Calculated mean nearest-neighbour distance and work function for films with (100) faces

Here are 13 films with (100) faces with their mean nearest-neighbour distance and work function, calculated with PBEsol using the unnamed code.

```json
[
  {"crystal": "NbWO4(100)", "crystal structure": "–", "film": "10 Å, O at the surface", "mean nearest-neighbour distance (Å)": 1.9547, "work function (eV)": 4.627},
  {"crystal": "CoRuSi2(100)", "crystal structure": "P2_1", "film": "9.1 Å", "mean nearest-neighbour distance (Å)": 2.2984, "work function (eV)": 4.479},
  {"crystal": "NiSi(100)", "crystal structure": "Pmmn", "film": "17.7 Å", "mean nearest-neighbour distance (Å)": 2.3124, "work function (eV)": 4.867},
  {"crystal": "Al2Ru(100)", "crystal structure": "Fddd", "film": "3.5 Å", "mean nearest-neighbour distance (Å)": 2.3575, "work function (eV)": 3.771},
  {"crystal": "ThNi2P2(100)", "crystal structure": "P4/nmm", "film": "6.1 Å", "mean nearest-neighbour distance (Å)": 2.3700, "work function (eV)": 4.061},
  {"crystal": "FeCoNi(100)", "crystal structure": "I4mm", "film": "6.1 Å", "mean nearest-neighbour distance (Å)": 2.3725, "work function (eV)": 4.478},
  {"crystal": "LaFeSi(100)", "crystal structure": "–", "film": "8 Å, La at the surface", "mean nearest-neighbour distance (Å)": 2.4309, "work function (eV)": 3.270},
  {"crystal": "MgNb2S4(100)", "crystal structure": "Pnnm", "film": "11.5 Å", "mean nearest-neighbour distance (Å)": 2.4477, "work function (eV)": 4.597},
  {"crystal": "LaNi2Ge2(100)", "crystal structure": "I4/mmm", "film": "6.2 Å", "mean nearest-neighbour distance (Å)": 2.4559, "work function (eV)": 3.866},
  {"crystal": "NbAl5Ni2(100)", "crystal structure": "I4/mmm", "film": "9.8 Å", "mean nearest-neighbour distance (Å)": 2.4702, "work function (eV)": 4.512},
  {"crystal": "SrRu2As2(100)", "crystal structure": "I4/mmm", "film": "4.2 Å", "mean nearest-neighbour distance (Å)": 2.5226, "work function (eV)": 4.386},
  {"crystal": "TaW(100)", "crystal structure": "Cmmm", "film": "8.0 Å", "mean nearest-neighbour distance (Å)": 2.6676, "work function (eV)": 4.101},
  {"crystal": "Th2Sb3P(100)", "crystal structure": "–", "film": "9 Å, P at the surface", "mean nearest-neighbour distance (Å)": 2.9083, "work function (eV)": 4.485}
]
```

As far as this table goes, knowing the mean nearest-neighbour distance tells you little about the work function. Looking at work function, NiSi(100) comes out highest at 4.867 eV and LaFeSi(100) lowest at 3.270 eV. On average, the work function is 4.579 eV for the 3 crystals that contain niobium and 4.176 eV for the others. Although LaFeSi(100) and MgNb2S4(100) are nearly matched in mean nearest-neighbour distance (2.4309 Å and 2.4477 Å), their work function is quite different, 3.270 eV for LaFeSi(100) and 4.597 eV for MgNb2S4(100).